# Status of the maximum gap near the Fermi level and defect formation energy calculations for hydrogen interstitials

In this round I calculated maximum gap near the Fermi level and defect formation energy for 9 hydrogen interstitials using Quantum ESPRESSO with rev-vdW-DF2, and I list the values here.

```
crystal,crystal structure,defect,max. gap near the Fermi level (eV),defect formation energy (eV)
WMoSe4,P-6m2,"H interstitial, cell of 25 atoms",0.7,1.11
WMo3Te8,Pmm2,"H interstitial, cell of 25 atoms",0.4,0.56
AlB3N4,Pm,"H interstitial, cell of 33 atoms",2.6,2.85
WMoTe2Se2,P3m1,"H interstitial, cell of 25 atoms",0.3,0.84
GeSnO2,P4/nmm,"H interstitial, −0.75% biaxial strain in the (001) plane, cell of 33 atoms",0.8,1.18
MoTe2,P6_3/mmc,"H interstitial, cell of 25 atoms",0.6,0.60
WMoTe4,P-6m2,"H interstitial, cell of 25 atoms",0.6,0.60
W2TeSe3,P3m1,"H interstitial, cell of 25 atoms",0.5,1.14
Mo4Se7S,Pm,"H interstitial, cell of 25 atoms",0.6,1.08
```

Of the crystals in the table, the H interstitial in AlB3N4 has the highest defect formation energy (2.85 eV) and the H interstitial in WMo3Te8 the lowest defect formation energy (0.56 eV). Broadly, a crystal with a larger maximum gap near the Fermi level also has a higher defect formation energy in these results. The trend fails for the H interstitial in MoTe2 and the H interstitial in W2TeSe3. The H interstitial in MoTe2 leads in maximum gap near the Fermi level, 0.6 eV to 0.5 eV, and yet its defect formation energy of 0.60 eV is lower than the 1.14 eV of the H interstitial in W2TeSe3. All defects I consider are neutral. Their energies refer to atoms exchanged with the pure elements.